## Computed maximum shift of a host atom, defect formation energy and outward shift of the neighbours for point defects in crystals that contain silver

The table lists maximum shift of a host atom, defect formation energy and outward shift of the neighbours for 11 point defects in crystals that contain silver, calculated with PBEsol in the unnamed code.

| crystal | crystal structure | defect | max. shift of a host atom (Å) | defect formation energy (eV) | mean outward shift of neighbours (Å) |
|---|---|---|---|---|---|
| AgPt3 | Cmmm | Pt vacancy (site 1 of 2), +0.5% biaxial strain in the (110) plane, cell of 31 atoms | 0.1 | 1.2 | 0.0 |
| Ta2AgSb3 | P-4m2 | Sb vacancy (5-fold site), cell of 23 atoms | 0.1 | 3.8 | 0.1 |
| CuAgBr2 | P-4m2 | Br vacancy, cell of 31 atoms | 1.3 | 2.0 | −1.0 |
| CoAgO2 | P6_3/mmc | O vacancy, cell of 31 atoms | 0.6 | 3.0 | −0.2 |
| AgAuO | Cmme | O vacancy, cell of 23 atoms | 0.5 | 0.5 | −0.4 |
| Ag4SnBi | F-43m | Ag vacancy, cell of 23 atoms | 0.1 | 0.7 | −0.1 |
| In3Cu8Ag | R3m | Cu vacancy (site 2 of 4), cell of 35 atoms | 0.1 | 1.0 | 0.0 |
| Ca3Ag3SbAs2 | P-62m | Ag-on-As antisite, cell of 27 atoms | 0.1 | 2.7 | 0.0 |
| In5AgSe4S4 | P-42m | S-on-Se antisite, cell of 28 atoms | 0.1 | −0.1 | 0.0 |
| Ag2Au | Cm | Ag vacancy (site 2 of 8), cell of 35 atoms | 0.1 | 0.8 | 0.0 |
| AgHgAsS3 | Cc | S vacancy (next to 2 Ag, 1 As and 1 Hg), cell of 35 atoms | 1.1 | 1.7 | −0.3 |

In most pairs of crystals, the one with the larger outward shift of the neighbours has the smaller maximum shift of a host atom. An exception: the O vacancy in CoAgO2 has a larger outward shift of the neighbours than the O vacancy in AgAuO (−0.2 Å, −0.4 Å), while its maximum shift of a host atom of 0.6 Å is larger than the 0.5 Å of the O vacancy in AgAuO. At the top of the outward shift of the neighbours range is the Sb vacancy in Ta2AgSb3 with 0.1 Å. At the bottom is the Br vacancy in CuAgBr2 with −1.0 Å. Defects here carry no charge. Energies are given for atoms exchanged with the pure elements.